Volume per atom and density for a set of crystals of four elements

Here we collect calculated values of the volume per atom and density for 10 crystals of four elements. Every value comes from PBE calculations run in CP2K 2026.2.

<table>
<tr><th>crystal</th><th>structure</th><th>volume per atom (Å³)</th><th>density (g/cm³)</th></tr>
<tr><td>MgGeAsP</td><td>P-4</td><td>24.3</td><td>3.5</td></tr>
<tr><td>TaNbV2O10</td><td>P4</td><td>13.6</td><td>4.7</td></tr>
<tr><td>ZrNbGe2O8</td><td>I-4m2</td><td>12.0</td><td>5.3</td></tr>
<tr><td>CaLa2ZrO6</td><td>P2_1/c</td><td>14.9</td><td>5.6</td></tr>
<tr><td>SiGe2PbTe5</td><td>Cm</td><td>33.0</td><td>5.7</td></tr>
<tr><td>HfTiMo2Si4</td><td>Pm</td><td>15.2</td><td>7.2</td></tr>
<tr><td>CsLuSn2O6</td><td>I-42m</td><td>14.2</td><td>7.5</td></tr>
<tr><td>CoNiRu6Si4</td><td>Pm</td><td>12.8</td><td>9.0</td></tr>
<tr><td>NiPd2RuGe2</td><td>P-4m2</td><td>14.9</td><td>9.6</td></tr>
<tr><td>Ta2W2Si7Ge</td><td>Pm</td><td>14.4</td><td>9.6</td></tr>
</table>

If we separate out the 4 crystals that contain silicon, their mean density comes to 7.9 g/cm³, compared with 6.0 g/cm³ for the rest. Across the table, the density does not follow the volume per atom in any clear way. Recall that density equals mean atomic mass over volume per atom. For a mass in u and a volume in Å³, the factor 1.6605 converts the result to g/cm³.

A word of caution: calculations like these cannot establish that every crystal listed can be made, and some exist only on paper.